### Density and lattice parameter a of crystals of space group P3_121 that contain oxygen

For this exercise I calculated the density and lattice parameter a of 8 crystals of space group P3_121 that contain oxygen with PET-OMat-S+D3(BJ), running UPET 0.3.1, and collected the results in the table below. Unlike the other columns, the mean atomic mass needs no calculation beyond the formula.

| crystal | mean atomic mass (u) | density (g/cm³) | a (Å) |
|---|---|---|---|
| GaPO4 | 27.4 | 3.5 | 4.906 |
| SiO2 | 20.0 | 2.6 | 4.920 |
| AlPO4 | 20.3 | 2.6 | 4.947 |
| GeO2 | 34.9 | 4.2 | 4.988 |
| SrLi2SiO4 | 24.2 | 3.6 | 5.011 |
| AlAsO4 | 27.7 | 3.3 | 5.022 |
| AlSbO4 | 35.5 | 3.9 | 5.142 |
| Hg3SO6 | 73.0 | 8.0 | 7.158 |

The lattice parameter a ranges from 4.906 Å for GaPO4 up to 7.158 Å for Hg3SO6. As a rule, where the mean atomic mass is higher, the lattice parameter a is larger too. Not every pair fits. The lattice parameter a of GaPO4 is smaller than that of AlPO4 (4.906 Å against 4.947 Å), although the mean atomic mass of GaPO4 is higher (27.4 u against 20.3 u). Moving one element down its group gives AlPO4 4.947 Å, AlAsO4 5.022 Å, AlSbO4 5.142 Å. The lattice parameter a increases throughout.